For 7 crystals that contain nickel, the table reports the mean nearest-neighbour distance and net spin moment per atom. All entries come from PBE calculations that we run in the unnamed code. Calculations of this kind leave open whether each of these crystals can be synthesised. Some of them exist only as computed structures.

```
crystal	structure	mean nearest-neighbour distance (Å)	net moment per atom (μB)
La4NiPdO8	C2/m	2.1454	0.1
CrNiAs	P-62m	2.4122	1.0
Fe3Ni2Ir4Si3	P-3m1	2.4334	0.9
Fe3Ni2	C2/m	2.4374	1.8
Al8Fe4CoNi3	Pm-3m	2.4731	0.0
MnFe4Ni11	Cm	2.4881	1.3
Al2FeNi	Heusler	2.4899	0.1
```

We find no clear trend linking the net spin moment per atom to the mean nearest-neighbour distance across these crystals. The table spans net spin moment per atom values between 0.0 μB, for Al8Fe4CoNi3, and 1.8 μB, for Fe3Ni2.